Calculations with SevenNet-l3i5, carried out in SevenNet 0.13.0, provided the elastic constant C12 and mean nearest-neighbour distance of the 9 crystals with the rock-salt structure that contain selenium given in the table.

\begin{tabular}{lrr}
\hline
crystal & C12 (GPa) & mean nearest-neighbour distance (Å) \\
\hline
PtSe & 95 & 2.65 \\
ZnSe & 52 & 2.69 \\
CdSe & 46 & 2.87 \\
YSe & 27 & 2.89 \\
InSe & 29 & 2.97 \\
ThSe & 28 & 2.97 \\
SnSe & 17 & 3.03 \\
LaSe & 22 & 3.05 \\
PbSe & 18 & 3.11 \\
\hline
\end{tabular}

Of the crystals listed, PbSe has the largest mean nearest-neighbour distance (3.11 Å) and PtSe the smallest mean nearest-neighbour distance (2.65 Å). In general, a higher elastic constant C12 is accompanied by a smaller mean nearest-neighbour distance. One deviation from the trend is found when InSe is compared with YSe: with a higher elastic constant C12 (29 GPa against 27 GPa), InSe nevertheless has a mean nearest-neighbour distance that is larger (2.97 Å against 2.89 Å).